**Calculated values of band gap and effective hole mass for crystals of four elements**

The band gap and effective hole mass of 14 crystals of four elements are listed in the table below. All values were calculated with r2SCAN+rVV10 in VASP. The calculations were carried out on structures that had already been relaxed with r2SCAN.

| crystal | band gap (eV) | hole mass (mₑ) |
|---|---|---|
| Al2B4P5N (C222) | 0.616 | 0.40 |
| ZnPbSeS (P3m1) | 0.764 | 0.67 |
| MgZnCd2O4 (Cmc2_1) | 0.959 | 0.64 |
| MgPb2SeS2 (I4/mmm) | 1.339 | 0.42 |
| Al5GaAs2P4 (Cm) | 1.880 | 0.38 |
| K2NbAgS4 (Fddd) | 2.424 | 1.43 |
| ZrHfGe2O8 (P-1) | 3.220 | 1.86 |
| ZrHfSnO6 (P3m1) | 3.247 | 0.96 |
| Ba3MgNb2O9 (P-3m1) | 3.253 | 1.30 |
| ZnAlGaS4 (I-4) | 3.479 | 0.56 |
| NaHf2BiO6 (R3) | 3.681 | 2.85 |
| La2ScAlO6 (C2/m) | 4.460 | 1.45 |
| CsLuBr2Cl2 (R3m) | 4.738 | 1.89 |
| Cs2LiLuCl6 (R-3m) | 5.851 | 1.89 |

The largest effective hole mass in the table is found for NaHf2BiO6 (2.85 mₑ), and the smallest effective hole mass for Al5GaAs2P4 (0.38 mₑ). In most cases, the effective hole mass is larger where the band gap is larger.

The tendency does not hold for ZnAlGaS4 and K2NbAgS4. With a band gap of 3.479 eV, ZnAlGaS4 exceeds K2NbAgS4 (2.424 eV), but its effective hole mass, 0.56 mₑ, is smaller than that of K2NbAgS4, 1.43 mₑ. A mean effective hole mass of 1.89 mₑ is obtained for the 3 crystals that contain hafnium, and one of 1.00 mₑ for the rest.